The band gap, maximum zone-centre phonon frequency without LO shift, mean nearest-neighbour distance and minimum optical phonon frequency of crystals of space group Fm-3m

Using VASP at the PBEsol level, the band gap, maximum zone-centre phonon frequency without LO shift, mean nearest-neighbour distance and minimum optical phonon frequency were worked out for 14 crystals of space group Fm-3m, as the table shows.

```
crystal    band gap (eV)  max. phonon at Γ, no LO shift (cm⁻¹)  mean nearest-neighbour distance (Å)  min. optical phonon at Γ (cm⁻¹)
SrCaTi2O6          1.835                                 857.2                                 2.10                          -166.01
Ba2LuTaO6          3.347                                 822.8                                 2.20                           -77.46
Sr2AlSbO6          2.179                                 814.1                                 2.08                           -93.52
Ba2VInO6           1.743                                 761.0                                 2.11                            93.20
NaSr2BrO6          1.002                                 713.6                                 2.03                          -110.93
Tl2SnF6            4.286                                 539.4                                 2.23                           -49.78
AlMo3              0.000                                 329.9                                 2.70                           176.37
Rb2TiCl6           2.100                                 329.4                                 2.59                            42.89
FeNi6Pt            0.000                                 300.1                                 2.51                           109.78
YAl3               0.000                                 256.3                                 2.94                           155.14
Ni3Sn              0.000                                 240.8                                 2.53                           165.79
Na3Cd              0.000                                 145.2                                 3.33                            74.53
InAu3              0.000                                 124.9                                 2.86                            81.19
Rb3Sb              0.529                                  81.9                                 3.79                            44.37
```

Crystals with a larger band gap mostly had a lower minimum optical phonon frequency. One exception was Tl2SnF6 compared with SrCaTi2O6. Its band gap was larger, at 4.286 eV versus 1.835 eV, but its minimum optical phonon frequency, at -49.78 cm⁻¹, was higher than the -166.01 cm⁻¹ of SrCaTi2O6. The 5 crystals that contain oxygen had a mean band gap of 2.021 eV, the rest one of 0.768 eV. Where the table listed a negative phonon frequency, it was recording an imaginary one. Any imaginary frequency meant that the structure, as arranged here, was not stable.